Outward shift of the neighbours, defect formation energy and maximum shift of a host atom of point defects in crystals that contain zirconium

This entry covers 14 point defects in crystals that contain zirconium. Their outward shift of the neighbours, defect formation energy and maximum shift of a host atom come from PET-OMat-S+D3(BJ) calculations run in UPET 0.3.1.

| crystal | crystal structure | defect | mean outward shift of neighbours (Å) | defect formation energy (eV) | max. shift of a host atom (Å) |
|---|---|---|---|---|---|
| ZrHfSi2O8 | I-4 | Hf-on-Si antisite (site 2 of 2), cell of 24 atoms | 0.27 | -1.02 | 0.27 |
| Zr2HfSe3S3 | P3m1 | S vacancy (site 1 of 3), cell of 35 atoms | 0.06 | 4.09 | 0.06 |
| ZrHfSnSe6 | P3m1 | Se vacancy (site 5 of 6), cell of 35 atoms | 0.08 | 3.45 | 0.08 |
| ZrHf2TiO8 | C2/m | Hf vacancy, cell of 35 atoms | 0.15 | 16.99 | 0.43 |
| ZrS2 | CdI2 type | S vacancy, −4.5% biaxial strain in the (0001) plane, cell of 26 atoms | 0.22 | 2.92 | 0.23 |
| ZrHfSe2S2 | P-3m1 | S-on-Se antisite, cell of 24 atoms | -0.03 | -0.55 | 0.03 |
| ZrHfSeS3 | P3m1 | Hf vacancy, cell of 23 atoms | 0.17 | 6.50 | 1.07 |
| ZrHf3O8 | P-4m2 | Hf vacancy (site 2 of 2), cell of 47 atoms | 0.16 | 16.64 | 0.17 |
| ZrHf3Se3S5 | Pm | S vacancy (site 4 of 5), cell of 35 atoms | 0.35 | 3.32 | 0.37 |
| ZrHfSe3S | P3m1 | S vacancy, +0.75% biaxial strain in the (0001) plane, cell of 23 atoms | 0.09 | 3.90 | 0.09 |
| ZrGeO4 | Cmmm | Ge vacancy, cell of 23 atoms | 0.29 | 10.26 | 0.70 |
| ZrHf3SeS7 | Cm | Hf vacancy (site 3 of 3), cell of 23 atoms | 0.02 | 7.06 | 0.92 |
| ZrHf3Se8 | P2/m | Hf vacancy (site 1 of 3), cell of 23 atoms | -0.05 | 7.12 | 0.09 |
| ZrTiS4 | P-3m1 | Zr vacancy, +1% biaxial strain in the (0001) plane, cell of 23 atoms | -0.04 | 8.99 | 0.05 |

The Hf vacancy in ZrHf2TiO8 has the highest defect formation energy in the table, at 16.99 eV, and the Hf-on-Si antisite in ZrHfSi2O8 the lowest, at -1.02 eV. The maximum shift of a host atom does not follow the defect formation energy in any clear way here. On average, the defect formation energy comes to 10.72 eV for the 4 crystals that contain oxygen and to 4.68 eV for the remaining ones. Although the defect formation energy is almost the same for the Hf vacancy in ZrHf3SeS7 and the Hf vacancy in ZrHf3Se8, at 7.06 eV and 7.12 eV, the maximum shift of a host atom differs clearly: 0.92 Å against 0.09 Å.

The defects are neutral, and their energies are for atoms exchanged with the pure elements.